A look at maximum atomic spin moments in crystals with the cubic perovskite structure that contain fluorine

Calculations with PBE in SIESTA give the maximum atomic spin moments of 8 crystals with the cubic perovskite structure that contain fluorine, collected in the table below. The structures themselves come from an earlier relaxation with PBEsol. The column for mean atomic mass is the exception here: it is read off the formula, not computed.

```
crystal  mean atomic mass (u)  max. spin moment of an atom (μB)
RbCoF3                  40.28                             2.576
RbVF3                   38.68                             2.647
RbFeF3                  39.66                             3.582
MnAgF3                  43.96                             4.401
NaMnF3                  26.98                             4.498
KMnF3                   30.21                             4.521
RbMnF3                  39.48                             4.530
MnTlF3                  63.26                             4.538
```

No clear pattern links mean atomic mass and maximum atomic spin moment among these crystals.